### Table of static permittivity and volume per atom: crystals that contain arsenic

Below are 10 crystals that contain arsenic. Their static permittivity and volume per atom come from LDA calculations run in the unnamed plane-wave code.

```
crystal     structure  static relative permittivity  volume per atom (Å³)
LaAsO4       I4_1/amd                         10.57                 14.39
Al2AsP            R3m                         10.94                 21.14
Al3AsP2          P3m1                         10.79                 20.77
Al2AsP          P-4m2                         10.95                 21.14
SrBiAsO6         P312                         11.38                 13.72
CaBiAsO6         P312                         11.74                 12.62
AlAs      zinc blende                         11.44                 22.30
BaBiAsO6         P312                         11.98                 14.92
NaYAsBr           R3m                         14.28                 25.29
MgBe2As2        P-3m1                         18.20                 15.21
```

Of the crystals in the table, MgBe2As2 has the highest static permittivity, 18.20, and LaAsO4 the lowest, 10.57. In this table the volume per atom and the static permittivity show no clear relation.

For CaBiAsO6 11.74, SrBiAsO6 11.38, BaBiAsO6 11.98, where one element moves down its group, the static permittivity does not follow a single direction. For BaBiAsO6 the volume per atom is 14.92 Å³ and the static permittivity 11.98. For MgBe2As2 the volume per atom is about the same, 15.21 Å³, but the static permittivity is 18.20.